## Crystals that contain lanthanum compared by minimum direct gap and effective hole mass

This entry covers 9 crystals that contain lanthanum. Their minimum direct gap and effective hole mass were calculated with WC, using SIESTA. The crystal structures had been relaxed with PBEsol before these calculations.

| crystal | minimum direct gap (eV) | hole mass (mₑ) |
|---|---|---|
| LaNbO4 (P-4m2) | 2.000 | 7.18 |
| LaYIn2O6 (P3m1) | 1.581 | 6.05 |
| LaIn2PO6 (P-3m1) | 1.900 | 2.72 |
| LaIn2AsO6 (P-3m1) | 2.162 | 2.23 |
| SrLaGaO4 (I4mm) | 3.534 | 2.18 |
| LaYNb2O8 (C2) | 3.639 | 1.76 |
| LaIn2SbO6 (P-3m1) | 2.239 | 1.61 |
| LaYSc2O6 (P3m1) | 3.401 | 1.21 |
| LaScAl2O6 (I-42m) | 3.099 | 1.02 |

The effective hole mass ranges from 1.02 mₑ for LaScAl2O6 to 7.18 mₑ for LaNbO4. In this table, the effective hole mass tends to be smaller where the minimum direct gap is larger. LaYNb2O8 and LaScAl2O6 do not fit the tendency. The minimum direct gap is 3.639 eV for LaYNb2O8 and 3.099 eV for LaScAl2O6. The effective hole mass is 1.76 mₑ for LaYNb2O8 and 1.02 mₑ for LaScAl2O6, so the effective hole mass of LaYNb2O8 is larger. LaIn2PO6 2.72 mₑ, LaIn2AsO6 2.23 mₑ, LaIn2SbO6 1.61 mₑ: one element is replaced by the one below it in the same group. The effective hole mass goes down every time. Calculations of this kind do not show whether all of these crystals can be made. Some exist only on paper.